# The band gap and effective hole mass of crystals that contain oxygen as calculated

I used FLEUR with WC to calculate the band gap and effective hole mass of 7 crystals that contain oxygen. The table collects the results. For the structures I relied on a prior relaxation with r2SCAN.

| crystal | structure | band gap (eV) | hole mass (mₑ) |
|---|---|---|---|
| TeSeO6 | R-3 | 1.174 | 2.266 |
| ZrSnO3 | P4mm | 1.283 | 0.519 |
| CeO2 | fluorite | 1.946 | 1.418 |
| HfTiPb2O6 | R3m | 2.543 | 0.621 |
| Ca2ZnWO6 | I4/m | 3.042 | 0.732 |
| LaLuAl2O6 | P-3m1 | 3.242 | 1.908 |
| Li3BrO | Pm-3m | 4.329 | 0.989 |

In this table the largest effective hole mass belongs to TeSeO6, with 2.266 mₑ, and the smallest effective hole mass to ZrSnO3, with 0.519 mₑ. I see no clear relation between the band gap and the effective hole mass in this table.